Table of Debye temperature and bulk modulus for crystals that contain cobalt

For 8 crystals that contain cobalt, the table gives the Debye temperature and bulk modulus as calculated with PET-OMat-S in UPET 0.3.1. Mean atomic mass is fixed by the formula and is not a result of the calculations.

| crystal | structure | mean atomic mass (u) | elastic Debye temperature (K) | bulk modulus (GPa) |
|---|---|---|---|---|
| Al6CoNi2 | P-31m | 37.58 | 432 | 115 |
| MnFe2Co3 | Cmmm | 57.24 | 481 | 169 |
| AlCoCu2 | R-3m | 53.25 | 371 | 139 |
| Fe3Co3Ni2 | P2/c | 57.72 | 405 | 168 |
| CoIr | P4/mmm | 125.58 | 422 | 221 |
| Ti2CoW | P4/mmm | 84.63 | 344 | 175 |
| Co2IrSi6 | Immm | 53.18 | 408 | 179 |
| FeCo3 | Cu3Au type | 58.16 | 442 | 183 |

CoIr tops the table in bulk modulus with 221 GPa, while Al6CoNi2 is at the bottom with 115 GPa. Mean atomic mass and bulk modulus mostly rise together: a higher mean atomic mass usually means a higher bulk modulus. Fe3Co3Ni2 goes against this: its mean atomic mass is higher than that of Co2IrSi6 (57.72 u against 53.18 u), yet its bulk modulus is lower (168 GPa against 179 GPa).